**On the minimum direct gap, ionisation energy and electron affinity of films with (100) faces**

The table below lists the minimum direct gap, ionisation energy and electron affinity of 8 films with (100) faces. All values were calculated with PBEsol using GPAW 26.7.0.

\begin{tabular}{lrrrrr}
\hline
crystal & crystal structure & film & minimum direct gap (eV) & ionisation energy (eV) & electron affinity (eV) \\
\hline
NbNO(100) & I4\_1md & 5.9 Å & 1.2 & 6.3 & 5.1 \\
In2Te5(100) & I4/m & 12.0 Å & 1.0 & 5.4 & 4.4 \\
Cd2TeSe(100) & Pmn2\_1 & 8.9 Å & 1.4 & 5.5 & 4.1 \\
Cd2PbS3(100) & Imm2 & 6.3 Å & 1.7 & 5.1 & 3.6 \\
SiGe(100) & Ama2 & 5.9 Å, H-capped & 1.4 & 4.7 & 3.3 \\
ZrS2(100) & Pca2\_1 & 12.8 Å & 1.3 & 4.2 & 3.1 \\
ZrHfO4(100) & I-4m2 & 4.0 Å & 4.7 & 7.4 & 2.9 \\
ZrO2(100) & – & 9 Å, Zr at the surface & 3.1 & 5.2 & 2.1 \\
\hline
\end{tabular}

The minimum direct gap ranges from 1.0 eV for In2Te5(100) to 4.7 eV for ZrHfO4(100). In general, a larger minimum direct gap is accompanied by a smaller electron affinity, although the relation is not strict. The tendency does not hold for Cd2PbS3(100) and ZrS2(100). Here Cd2PbS3(100) has the larger minimum direct gap (1.7 eV, against 1.3 eV for ZrS2(100)), but its electron affinity, 3.6 eV, is larger than the 3.1 eV found for ZrS2(100).